## On the mean nearest-neighbour distance and density of crystals that contain bismuth

Calculations with PW91 in VASP yield the mean nearest-neighbour distance and density for 15 crystals that contain bismuth. These values make up the table.

```
crystal                    mean nearest-neighbour distance (Å)  density (g/cm³)
Cu2AuBi3 (P-3m1)                                          2.76           11.209
PbBi (P4/mmm)                                             3.54           10.721
GaInBi2 (P4/mmm)                                          3.29            8.888
LaPdBiSb (P4/nmm)                                         3.02            8.832
InBi (rock salt)                                          3.17            8.474
Bi5Sb3 (R3m)                                              3.05            8.315
AlBiO3 (R3m)                                              1.96            8.223
RbTl2Bi (Heusler)                                         3.59            8.184
KHf2BiO6 (Amm2)                                           2.15            8.087
CsBiO3 (cubic perovskite)                                 2.39            7.498
LiBi (P4/mmm)                                             3.19            7.408
PbBi2Te4 (I-4m2)                                          3.15            7.233
RbBiO3 (cubic perovskite)                                 2.35            6.934
NaBi (P4/mmm)                                             3.45            6.596
Al3In2Bi5 (R3m)                                           2.83            6.222
```

At 11.209 g/cm³, the density of Cu2AuBi3 is the highest in the table. At the other end stands Al3In2Bi5, with 6.222 g/cm³. In these data, the density and the mean nearest-neighbour distance appear unrelated. With a density of 7.498 g/cm³, CsBiO3 is close to LiBi at 7.408 g/cm³. Its mean nearest-neighbour distance of 2.39 Å, however, lies well apart from the 3.19 Å of LiBi. With PW91, volumes tend to come out slightly too large. Densities accordingly come out slightly too low.